Listed are 11 oxygen vacancies together with their defect formation energy, gap between filled and empty levels, outward shift of the neighbours and maximum shift of a host atom. The values were calculated in VASP with r2SCAN.

\begin{tabular}{lrrrrrr}
\hline
crystal & crystal structure & defect & defect formation energy (eV) & gap between filled and empty levels (eV) & mean outward shift of neighbours (Å) & max. shift of a host atom (Å) \\
\hline
Y2TeO2 & I4/mmm & O vacancy, cell of 24 atoms & 6.86 & 0.4 & 0.03 & 0.04 \\
MgSb2O6 & P4\_2/mnm & O vacancy (site 2 of 2), cell of 35 atoms & 4.26 & 1.0 & -0.02 & 0.09 \\
CsSbP2O8 & P-3 & O vacancy (4-fold site), cell of 35 atoms & 4.12 & 3.3 & -0.12 & 0.12 \\
K6Si2O7 & P2\_1/c & O vacancy (site 2 of 4), cell of 29 atoms & 6.12 & 2.6 & -0.11 & 0.13 \\
MgCO3 & R-3c & O vacancy, cell of 39 atoms & 5.30 & 3.8 & -0.17 & 0.17 \\
BiSbO4 & Cmmm & O vacancy (3-fold site), cell of 23 atoms & 2.01 & 1.5 & -0.17 & 0.18 \\
ZnPt3O6 & Cmmm & O vacancy (4-fold site), cell of 29 atoms & 3.13 & 0.0 & 0.02 & 0.20 \\
MgZn4O5 & Cm & O vacancy (site 1 of 5), cell of 29 atoms & 4.17 & 2.5 & -0.21 & 0.23 \\
Mg2ZnO3 & P2/m & O vacancy (site 4 of 4), cell of 47 atoms & 6.28 & 2.5 & -0.04 & 0.27 \\
HfGe2SnO8 & Cmm2 & O vacancy (site 2 of 4), cell of 23 atoms & 5.04 & 1.5 & -0.04 & 0.54 \\
SnSiO4 & Cmmm & O vacancy (4-fold site), cell of 23 atoms & 4.03 & 2.8 & -0.21 & 0.81 \\
\hline
\end{tabular}

The largest gap between filled and empty levels in the table belongs to the O vacancy in MgCO3 (3.8 eV), the smallest to the O vacancy in ZnPt3O6 (0.0 eV). A tendency can be seen for the gap between filled and empty levels to be smaller in those crystals whose outward shift of the neighbours is larger. The O vacancy in CsSbP2O8 and the O vacancy in MgZn4O5 illustrate that the relation is not strict: the O vacancy in CsSbP2O8 has the larger outward shift of the neighbours of the two (-0.12 Å against -0.21 Å), yet the larger gap between filled and empty levels (3.3 eV against 2.5 eV). All defects considered here are neutral. Their energies are given for exchange of atoms with the pure elements.